## Overview of effective electron mass and minimum direct gap for crystals that contain zinc

I've put the effective electron mass and minimum direct gap of 10 crystals that contain zinc into the table below. The figures come from r2SCAN calculations run in Quantum ESPRESSO 7.5. For the geometries, I used structures that had been relaxed with PBEsol beforehand. The mean atomic mass isn't a calculated result, of course: it follows directly from the formula.

| crystal | mean atomic mass (u) | electron mass (mₑ) | minimum direct gap (eV) |
|---|---|---|---|
| ZnSiO3 (Pnma) | 28 | 0.32 | 4.510 |
| ZnSiN2 (P3m1) | 30 | 0.24 | 1.000 |
| KZnF3 (cubic perovskite) | 32 | 0.46 | 6.554 |
| MgZn2O3 (P3m1) | 34 | 0.25 | 1.785 |
| ZnO (rock salt) | 41 | 0.21 | 2.930 |
| ZnO (wurtzite) | 41 | 0.19 | 1.274 |
| La2ZnO4 (I4/mmm) | 58 | 0.50 | 3.380 |
| HfZnO3 (R-3) | 58 | 0.42 | 4.840 |
| HfZnN2 (I4_1/amd) | 68 | 0.37 | 1.801 |
| Cs3ZnCl5 (I4/mcm) | 71 | 0.43 | 5.083 |

The effective electron mass is largest for La2ZnO4, at 0.50 mₑ, and smallest for ZnO (wurtzite), at 0.19 mₑ. On the whole, crystals with a larger minimum direct gap also have a larger effective electron mass, though not without exceptions. There are exceptions, such as ZnO (rock salt) compared with MgZn2O3. The minimum direct gap is larger for ZnO (rock salt), at 2.930 eV rather than 1.785 eV, and yet the effective electron mass is smaller, at 0.21 mₑ rather than 0.25 mₑ.